# Table of maximum atomic spin moment and gap between filled and empty levels for point defects in crystals that contain phosphorus

Each row of the table is one of 7 point defects in crystals that contain phosphorus, with its maximum atomic spin moment and gap between filled and empty levels as obtained from PBE+D3(BJ) calculations in GPAW.

| crystal | crystal structure | defect | max. spin moment of an atom (μB) | gap between filled and empty levels (eV) |
|---|---|---|---|---|
| AlBPN | P-6m2 | P vacancy, +1.5% biaxial strain in the (0001) plane, cell of 47 atoms | 0.157 | 0.37 |
| ZnCdP2S6 | C2 | P-on-S antisite (site 2 of 3), cell of 30 atoms | 0.181 | 0.00 |
| Pd3P2S8 | P-3m1 | 11.1% In | 0.162 | 0.07 |
| AlPS4 | P-42c | Sn-doped, cell of 24 atoms | 0.156 | 0.08 |
| ZnPS3 | C2/m | Zn-on-P antisite, cell of 30 atoms | 0.112 | 0.00 |
| ZrPCl | P3m1 | O-doped, +2.4% biaxial strain in the (0001) plane, cell of 27 atoms | 0.059 | 0.00 |
| NiPS3 | C2/m | S-on-Ni antisite, cell of 30 atoms | 1.138 | 0.06 |

The values in the table do not show any clear tendency linking the gap between filled and empty levels with the maximum atomic spin moment.